**Overview of layer spacing, interlayer binding energy and mean nearest-neighbour distance in sheets that contain sulfur**

Calculated with PET-OMat-S+D3(BJ) in UPET 0.3.1, the layer spacing, interlayer binding energy and mean nearest-neighbour distance of 9 sheets that contain sulfur are collected in the table below.

```
crystal                          form  layer spacing (Å)  binding energy of the two layers (J/m²)  mean nearest-neighbour distance (Å)
MoTeS            parallel, Te over Mo             6.4061                                   0.5900                               2.5158
WSeS               parallel, S over W             6.2679                                   0.5311                               2.4533
WS2      turned 180°, S over a hollow             6.1523                                   0.4942                               2.4083
MoS2           turned 180°, S over Mo             6.1229                                   0.4618                               2.3986
HfSeS            parallel, Se over Hf             6.0964                                   0.3531                               2.5831
SiS2      parallel, S over a deeper S             5.8178                                   0.3115                               2.3015
GaInSeS    parallel, Se over a hollow             8.0061                                   0.2981                               2.5109
PtS2               parallel, S over S             5.9271                                   0.2550                               2.3881
Bi2S3              parallel, S over S            10.1281                                   0.1771                               2.7767
```

The table shows a tendency for a larger layer spacing to go along with a larger mean nearest-neighbour distance. Not every pair follows this. For WSeS, the layer spacing is larger than for HfSeS (6.2679 Å against 6.0964 Å), but the mean nearest-neighbour distance is smaller (2.4533 Å against 2.5831 Å). The largest mean nearest-neighbour distance in the table belongs to Bi2S3 (2.7767 Å), the smallest to SiS2 (2.3015 Å).